Volume per atom and density computed for crystals that contain titanium

Calculations with PBEsol in VASP 6.6.1 give the volume per atom and density of the 18 crystals that contain titanium shown in the table.

| crystal | structure | volume per atom (Å³) | density (g/cm³) |
|---|---|---|---|
| HfTi3CN3 | P4mm | 10.074 | 7.75 |
| TiZnCu2Se4 | I-4 | 21.499 | 5.37 |
| TiGaP | P-62m | 14.990 | 5.49 |
| TiSnSe4 | Imma | 24.186 | 5.52 |
| TiCo4W | F-43m | 11.635 | 11.12 |
| Ti5Al10Mo | P4mm | 15.462 | 4.06 |
| Ti2NbPbO6 | P4/mmm | 11.438 | 7.14 |
| Ti2Fe4GeC | R-3m | 10.593 | 7.91 |
| Ti2NbAl12Mo | P4/mmm | 15.354 | 4.11 |
| Ti2SeN2 | Cmc2_1 | 18.204 | 3.70 |
| HfTi3Se8 | P1 | 20.278 | 6.51 |
| TiTaNb2Re4 | P2/m | 15.575 | 15.45 |
| Ti6C5N | P-3m1 | 9.804 | 5.10 |
| TiAl5AgW2 | Fmm2 | 15.393 | 7.89 |
| Li2TiMoO4 | P-6m2 | 8.884 | 5.18 |
| Ti6SeS5 | P-6m2 | 14.633 | 4.98 |
| HfTi2VO8 | C2/m | 10.655 | 5.89 |
| La2Ti3MnO10 | I-4m2 | 12.275 | 5.38 |

Plotting the density against the volume per atom for these entries gives no recognizable trend. The density is the mean atomic mass divided by the volume per atom. With the mass in u and the volume in Å³, multiplying by 1.6605 gives the density in g/cm³. The volume per atom is largest for TiSnSe4 and smallest for Li2TiMoO4, at 24.186 Å³ and 8.884 Å³ respectively. The 5 crystals that contain selenium have a mean volume per atom of 19.760 Å³. The others have a mean of 12.472 Å³.